Lattice parameter a, band gap, bulk modulus and formation energy for a set of crystals with the zinc-blende structure

The table lists the lattice parameter a, band gap, bulk modulus and formation energy of 15 crystals with the zinc-blende structure, calculated with r2SCAN in the unnamed code.

| crystal | a (Å) | band gap (eV) | bulk modulus (GPa) | formation energy (eV/atom) |
|---|---|---|---|---|
| MgO | 4.5643 | 4.3 | 125.7 | -2.821 |
| AlN | 4.3697 | 3.9 | 210.3 | -1.610 |
| MgTe | 6.4655 | 3.1 | 37.5 | -1.060 |
| NbN | 4.7505 | 0.0 | 241.1 | -0.863 |
| GaN | 4.4978 | 2.2 | 196.7 | -0.647 |
| AlAs | 5.6780 | 1.8 | 75.9 | -0.635 |
| CuCl | 5.3575 | 1.0 | 56.9 | -0.555 |
| GaAs | 5.6669 | 1.0 | 72.3 | -0.461 |
| ZrC | 5.0884 | 0.7 | 152.3 | -0.459 |
| TaC | 4.8125 | 0.0 | 236.7 | -0.252 |
| HgTe | 6.5744 | 0.0 | 40.1 | -0.199 |
| InN | 4.9991 | 0.0 | 139.7 | -0.085 |
| InBi | 6.7565 | 0.0 | 36.0 | -0.084 |
| GeSn | 6.1287 | 0.0 | 54.7 | 0.030 |
| SiSn | 6.0174 | 0.8 | 63.4 | 0.148 |

In most cases the band gap is smaller where the formation energy is higher. SiSn deviates from this trend: its formation energy (0.148 eV/atom) exceeds that of NbN (-0.863 eV/atom), yet its band gap (0.8 eV) is larger than that of NbN (0.0 eV).